Table of lattice parameter a and bulk modulus for crystals with the wurtzite structure

The table below lists the lattice parameter a and bulk modulus of 7 crystals with the wurtzite structure, all calculated with PET-OMAD-S in UPET.

```json
[
  {"crystal": "InSb", "a (Å)": 4.60, "bulk modulus (GPa)": 45.3},
  {"crystal": "InP", "a (Å)": 4.15, "bulk modulus (GPa)": 63.6},
  {"crystal": "MgS", "a (Å)": 4.03, "bulk modulus (GPa)": 55.5},
  {"crystal": "AlP", "a (Å)": 3.86, "bulk modulus (GPa)": 82.3},
  {"crystal": "GaP", "a (Å)": 3.83, "bulk modulus (GPa)": 77.2},
  {"crystal": "ZnS", "a (Å)": 3.78, "bulk modulus (GPa)": 75.4},
  {"crystal": "BP", "a (Å)": 3.18, "bulk modulus (GPa)": 162.5}
]
```

Of all the crystals here, BP has the highest bulk modulus (162.5 GPa), while InSb has the lowest (45.3 GPa). On the whole, the lattice parameter a falls as the bulk modulus rises: where the bulk modulus is higher, the lattice parameter a is usually smaller. You can see an exception in AlP and ZnS: AlP has the higher bulk modulus of the two, 82.3 GPa compared with 75.4 GPa, and still its lattice parameter a (3.86 Å) is larger than that of ZnS (3.78 Å). Consider the series BP 162.5 GPa, AlP 82.3 GPa, GaP 77.2 GPa, InP 63.6 GPa, in which a single element is replaced by the next one down its group. The bulk modulus drops at each step. For the 4 crystals in the table that contain phosphorus, the bulk modulus averages 96.4 GPa. The other crystals have a mean bulk modulus of 58.7 GPa.